### Calculated values: volume per atom and density of crystals that contain strontium

For 9 crystals that contain strontium I calculated volume per atom and density with MACE-MPA-0. The runs were done in MACE, and the results are in the table. Unlike the other columns, mean atomic mass follows from the formula and was not calculated.

| crystal | structure | mean atomic mass (u) | volume per atom (Å³) | density (g/cm³) |
|---|---|---|---|---|
| Ba2SrPb3O9 | Cmmm | 75.2 | 16.2 | 7.7 |
| SrLiLaHf3O9 | P3m1 | 60.9 | 14.1 | 7.2 |
| Sr3ZrHf2O9 | P4/mmm | 57.0 | 14.4 | 6.6 |
| Sr2CdHg | Heusler | 122.1 | 33.3 | 6.1 |
| BaSrZrSnO6 | Pmmm | 53.1 | 14.7 | 6.0 |
| BaSrTi2O6 | P4mm | 41.7 | 12.8 | 5.4 |
| Sr2ScRuO6 | C2/m | 41.7 | 13.1 | 5.3 |
| SrZrTi2O6 | P4/mmm | 37.1 | 11.8 | 5.2 |
| Sr4MgTi3O10 | I-4m2 | 37.7 | 13.7 | 4.6 |

In most cases, the crystal with the higher mean atomic mass also has the larger volume per atom. SrLiLaHf3O9 and BaSrZrSnO6 do not fit the tendency. The mean atomic mass of SrLiLaHf3O9 is higher (60.9 u against 53.1 u), while its volume per atom is smaller (14.1 Å³ against 14.7 Å³). Volume per atom ranges from 11.8 Å³ for SrZrTi2O6 to 33.3 Å³ for Sr2CdHg.

Caveat: the calculations say nothing about synthesis. Some of these crystals exist only on paper.